## Formation energy and band gap for a set of crystals of 5 elements

Listed here are 10 crystals of 5 elements with their formation energy and band gap, all calculated at the PBEsol level using VASP.

```
crystal                formation energy (eV/atom)  band gap (eV)
Sr3TaAl3Si2O14 (P321)                     −3.1415           4.64
BaSrZrSnO6 (I4/mmm)                       −2.8527           2.53
MgCd2Cu2HgO6 (Cm)                         −0.9301           0.00
BaSr3Zr2Sn2O12 (I4mm)                     −2.8496           2.61
CuAu3Pd2Si3Sb (Pm)                        −0.1009           0.00
Mg3Zn6Cd3Se11S (P31m)                     −0.7592           0.90
MgHf2ZnAl8N12 (Cm)                        −1.3911           3.41
AlGaIn2SbAs3 (Amm2)                       −0.2035           0.00
Zr2HfTiSi4Ge4 (C2)                        −0.5904           0.00
AlGaIn2As2P2 (Fmm2)                       −0.2922           0.68
```

In most cases a crystal with a higher formation energy has a smaller band gap. Compare AlGaIn2As2P2 and MgCd2Cu2HgO6: −0.2922 eV/atom against −0.9301 eV/atom for the formation energy, but 0.68 eV against 0.00 eV for the band gap, so the band gap of AlGaIn2As2P2 is larger despite its higher formation energy. MgHf2ZnAl8N12 and BaSrZrSnO6 go against the tendency too. Although the formation energy of MgHf2ZnAl8N12 (−1.3911 eV/atom) is higher than that of BaSrZrSnO6 (−2.8527 eV/atom), the band gap of MgHf2ZnAl8N12 (3.41 eV) is larger than that of BaSrZrSnO6 (2.53 eV). The highest formation energy belongs to CuAu3Pd2Si3Sb (−0.1009 eV/atom), the lowest formation energy to Sr3TaAl3Si2O14 (−3.1415 eV/atom). Of the crystals listed, 3 contain strontium. Their mean formation energy is −2.9479 eV/atom, compared with −0.6096 eV/atom for the rest.